We calculated the mean nearest-neighbour distance and surface energy of 9 films that contain zinc with r2SCAN in VASP 6.6.1. The results are collected in the table.

```
crystal,crystal structure,film,mean nearest-neighbour distance (Å),surface energy (J/m²)
Zn2BeS3(11-20),P3m1,7.3 Å,2.1657,0.489
ZnHgTeSe(11-20),P3m1,6.5 Å,2.5072,0.220
MgZnTe2(11-20),P3m1,4.4 Å,2.6146,0.272
ZnCd2Te2Se(010),Imm2,8.8 Å,2.6348,0.298
Zn2CdSe3(11-20),P3m1,6.1 Å,2.4400,0.393
MgZnSe2(110),I-42d,6.2 Å,2.4261,0.506
ZnSe(10-10),P6_3mc,3.5 Å,2.3669,0.330
Zn3SeS2(010),Imm2,17.3 Å,2.3240,0.546
ZnCdTe2(100),Pmn2_1,4.5 Å,2.6224,0.216
```

ZnCd2Te2Se(010) shows the largest mean nearest-neighbour distance in the table, 2.6348 Å, while Zn2BeS3(11-20) shows the smallest, 2.1657 Å. Crystals with a larger mean nearest-neighbour distance mostly have a lower surface energy. ZnCd2Te2Se(010) and ZnHgTeSe(11-20) run against this tendency. The mean nearest-neighbour distance is 2.6348 Å for ZnCd2Te2Se(010) and 2.5072 Å for ZnHgTeSe(11-20), but the surface energy of ZnCd2Te2Se(010), 0.298 J/m², is higher than that of ZnHgTeSe(11-20), 0.220 J/m².